The work function and mean nearest-neighbour distance of 14 films with (110) faces were calculated with PBE, using the unnamed plane-wave code, and are collected in the table.

```
crystal          crystal structure                     film  work function (eV)  mean nearest-neighbour distance (Å)
CeS(110)                         –  10 Å, Ce at the surface                 2.4                                 2.80
LaAs(110)                rock salt                   11.0 Å                 3.3                                 3.02
Mg2ZnAg(110)               Heusler                    7.0 Å                 4.0                                 2.86
HfTiSi2Ge2(110)               F222                   10.9 Å                 4.0                                 2.60
Ti3Pd5(110)                 P4/mmm                   11.7 Å                 4.3                                 2.62
Si2GeSn(110)                P4/mmm                    8.2 Å                 4.4                                 2.62
TiTa3(110)                   Fm-3m                    4.7 Å                 4.4                                 2.66
Al2Cu(110)            antifluorite                    8.2 Å                 4.5                                 2.50
Zn2AuPd(110)               Heusler                    4.4 Å                 4.6                                 2.70
Tl2WCl6(110)                 Fm-3m                    7.1 Å                 4.6                                 2.58
Ga2SbN(110)                      –    9 Å, N at the surface                 4.6                                 2.20
Al2CoCu(110)                P4/mmm                   12.2 Å                 4.7                                 2.47
Fe5Ni4Pt(110)                 Pmmm                    4.2 Å                 4.8                                 2.44
AgSe(110)              zinc blende                    6.3 Å                 5.7                                 2.53
```

AgSe(110) has the largest work function in the table (5.7 eV) and CeS(110) the smallest (2.4 eV). The work function tends to fall as the mean nearest-neighbour distance rises. Zn2AuPd(110) and HfTiSi2Ge2(110) go against this: Zn2AuPd(110) has the larger mean nearest-neighbour distance (2.70 Å against 2.60 Å), yet its work function is larger (4.6 eV against 4.0 eV).